### Calculated maximum gap near the Fermi level and change in volume per atom of point defects in crystals that contain scandium

Calculations with r2SCAN in the unnamed code gave maximum gap near the Fermi level and change in volume per atom for 8 point defects in crystals that contain scandium. The results are listed below.

| crystal | crystal structure | defect | max. gap near the Fermi level (eV) | change in volume (%) |
|---|---|---|---|---|
| ScAuSn | half-Heusler | 25% Y | 0.23 | 2.88 |
| ScSbO4 | I-4 | 6.25% F | 1.82 | 0.07 |
| ScN | P6_3/mmc | C-doped, cell of 32 atoms | 0.63 | 0.82 |
| Y2Sc2InN5 | R3m | C-doped, cell of 30 atoms | 0.74 | 0.83 |
| CuScO2 | P6_3/mmc | Hf-doped, cell of 32 atoms | 2.42 | 0.68 |
| Sc2InN3 | Immm | 25% Zr | 1.39 | 1.32 |
| ScNbO4 | P2/c | V-doped, cell of 48 atoms | 2.97 | -1.05 |
| Sc5InN6 | P2/m | C-doped, cell of 24 atoms | 0.63 | 1.03 |

Sorted by maximum gap near the Fermi level, the crystals show a mostly falling change in volume per atom. A crystal with a larger maximum gap near the Fermi level usually has a smaller change in volume per atom. Sc2InN3 with 25% Zr and C-doped ScN break the trend. The maximum gap near the Fermi level is larger for Sc2InN3 with 25% Zr (1.39 eV) than for C-doped ScN (0.63 eV). The change in volume per atom is larger for Sc2InN3 with 25% Zr (1.32 %) than for C-doped ScN (0.82 %).